Crystals that contain vanadium: maximum zone-centre phonon frequency without LO shift and mean nearest-neighbour distance

The table contains 11 crystals that contain vanadium together with their maximum zone-centre phonon frequency without LO shift and mean nearest-neighbour distance, which were calculated with LDA in GPAW 26.7.0.

| crystal | structure | max. phonon at Γ, no LO shift (cm⁻¹) | mean nearest-neighbour distance (Å) |
|---|---|---|---|
| VSiGe | I4mm | 342 | 2.56 |
| VGa | Cmcm | 319 | 2.48 |
| V2Co | antifluorite | 248 | 2.35 |
| TaVF | Cm | 420 | 2.11 |
| VGaPt2 | Heusler | 196 | 2.65 |
| V2CO | R-3m | 796 | 2.02 |
| VN | zinc blende | 558 | 1.88 |
| VZn3 | Cu3Au type | 288 | 2.62 |
| VW | Fd-3m | 297 | 2.63 |
| V2N | I4_1/amd | 710 | 1.91 |
| V3Rh | Pm-3n | 320 | 2.41 |

I found that a higher maximum zone-centre phonon frequency without LO shift usually went together with a smaller mean nearest-neighbour distance. An exception to this was VSiGe: its maximum zone-centre phonon frequency without LO shift (342 cm⁻¹) was higher than that of V2Co (248 cm⁻¹), but its mean nearest-neighbour distance (2.56 Å) was larger than that of V2Co (2.35 Å). Another exception was V2CO compared with VN. With 796 cm⁻¹, V2CO had the higher maximum zone-centre phonon frequency without LO shift (against 558 cm⁻¹ for VN), yet we obtained a larger mean nearest-neighbour distance for V2CO, 2.02 Å against 1.88 Å. The largest mean nearest-neighbour distance in the table was found for VGaPt2, at 2.65 Å, while the smallest mean nearest-neighbour distance was that of VN, at 1.88 Å.